## Work function and density of states near the Fermi level of films with (010) faces

Let's look at 18 films with (010) faces. We use SIESTA 5.4.2 with AM05 to calculate their work function and density of states near the Fermi level, and the table sums them up. The geometry comes from another method: we relax each crystal structure with PBE before computing anything else.

```
crystal         crystal structure                     film  work function (eV)  DOS within 0.2 eV of the Fermi level (states/eV per atom)
CoNiSiGe(010)              Pmc2_1                   11.8 Å                3.96                                                        0.4
Hf2TaNbC4(010)               C2/m                    6.4 Å                3.41                                                        0.4
NiPdSi2(010)               Pmc2_1                   17.8 Å                4.21                                                        0.4
TiTaSi4(010)                 Amm2                    7.1 Å                4.44                                                        0.5
Nb3AsP2(010)                 Imm2                   15.2 Å                4.27                                                        0.5
WMoSi4(010)                  Cmmm                    7.9 Å                4.31                                                        0.5
AlNiCu(010)                    Cm                    5.5 Å                4.06                                                        0.5
TiSi2(010)                   Fddd                    8.3 Å                4.31                                                        0.5
Ta2ReW2Mo(010)                  –  14 Å, Re at the surface                4.46                                                        0.6
TaWMo(010)                      –  14 Å, Mo at the surface                4.35                                                        0.6
Ta2RuW2Mo(010)                  –  14 Å, Ru at the surface                4.25                                                        0.6
TiSi(010)                    Cmmm                   10.5 Å                3.35                                                        0.7
CrFeTe2(010)                 Imm2                    5.7 Å                4.47                                                        0.7
HfCo2WSi2(010)             Pmc2_1                   14.1 Å                3.45                                                        0.7
NbMo(010)                    Cmmm                   11.5 Å                4.06                                                        0.8
Ti2AlSi(010)                    –   7 Å, Al at the surface                3.93                                                        0.9
TiTa2W2Mo(010)                  –  14 Å, Ti at the surface                4.23                                                        1.1
TiVSi4(010)                  Amm2                    3.5 Å                4.34                                                        1.2
```

If we scan the work function column, CrFeTe2(010) comes out on top and TiSi(010) ends up at the bottom. If we plot density of states near the Fermi level against work function for these crystals, we get no clear pattern. Compare TiSi2(010) and TiVSi4(010). Their work function is nearly equal (4.31 eV and 4.34 eV), while their density of states near the Fermi level is clearly apart (0.5 states/eV per atom and 1.2 states/eV per atom).